Crystals of space group P6/mmm: volumes per atom

Using the unnamed code with r2SCAN, we calculated the volumes per atom for 11 crystals of space group P6/mmm. The table shows what came out. Note for the mean atomic mass: it comes from the formula alone, not from the calculations.

```
crystal	mean atomic mass (u)	volume per atom (Å³)
MoSb2	113	21.9
BaAu2H2	107	16.9
Os	190	14.4
S	32	23.8
Ru	101	13.8
SiSn2	89	23.9
AlFe2	46	12.7
Rh	103	14.1
Ag	108	17.7
W	184	17.2
Sn	119	27.5
```

In this table the mean atomic mass and the volume per atom are not related in any clear way. Of the crystals in the table, Sn has the largest volume per atom, at 27.5 Å³, and AlFe2 has the smallest volume per atom, at 12.7 Å³.